Unnamed-code calculations with r2SCAN give the substitution energy, distance to the site's neighbours and change in volume per atom listed here for 21 point defects in crystals that contain gold.

```
crystal      crystal structure                      defect  substitution energy (eV)  mean distance to neighbours (Å)  change in volume (%)
In2CoAu2                  P3m1  Ga-doped, cell of 30 atoms                     0.125                            2.846                 1.077
In3Au2Sn                   R3m  Bi-doped, cell of 24 atoms                     0.364                            2.943                 1.061
Ta3Au                    Pm-3n  Zr-doped, cell of 32 atoms                    −0.338                            3.064                 0.655
CaAl8Au4Si                P4mm  Ag-doped, cell of 28 atoms                     1.208                            2.600                 0.290
Ba3Zn2Au2P4              P-3m1  Ga-doped, cell of 44 atoms                     0.482                            2.545                 0.177
In3Au4Sn3                 P3m1  Ag-doped, cell of 30 atoms                     0.640                            2.867                 0.113
MgAlAu2               P6_3/mmc  Zn-doped, cell of 32 atoms                     0.365                            2.657                 0.037
TiAu2                   I4/mmm  Mn-doped, cell of 27 atoms                     0.545                            2.827                −0.070
Au3Pt5                  I4/mmm  Ag-doped, cell of 32 atoms                    −0.281                            2.824                −0.120
In4Co7Au                  P2/m  Zn-doped, cell of 24 atoms                    −0.550                            2.764                −0.127
LuInAu2                Heusler  Zn-doped, cell of 32 atoms                     0.765                            2.980                −0.331
Nb3Au2                  I4/mmm  Pt-doped, cell of 25 atoms                    −0.711                            3.022                −0.355
CuAu2Sn3                 P-3m1  As-doped, cell of 36 atoms                     0.481                            2.721                −0.615
YAuGe                   P6_3mc  Lu-doped, cell of 24 atoms                     0.332                            3.215                −0.616
NbAu3Te4                 P-43m  Se-doped, cell of 32 atoms                    −0.189                            2.595                −0.627
AuSn                 NiAs type   V-doped, cell of 32 atoms                     0.657                            2.828                −0.681
AgAu7                    Fm-3m  Cu-doped, cell of 32 atoms                     0.089                            2.857                −0.897
NaAu2              cubic Laves  Hf-doped, cell of 24 atoms                     1.712                            3.252                −0.932
ThAu                      Cmcm  Hf-doped, cell of 24 atoms                     0.678                            2.927                −2.011
ZnGaAu                   P-62m  Cu-doped, cell of 27 atoms                     0.220                            2.581                −2.055
LiAuTe                    Fddd  Mg-doped, cell of 24 atoms                    −0.797                            2.716                −3.050
```

Here the substitution energy says little about the change in volume per atom. Mean change in volume per atom: 0.359 % for the 5 crystals that contain indium, −0.679 % for the rest.

Neutral defects only. Atoms are exchanged with the pure elements.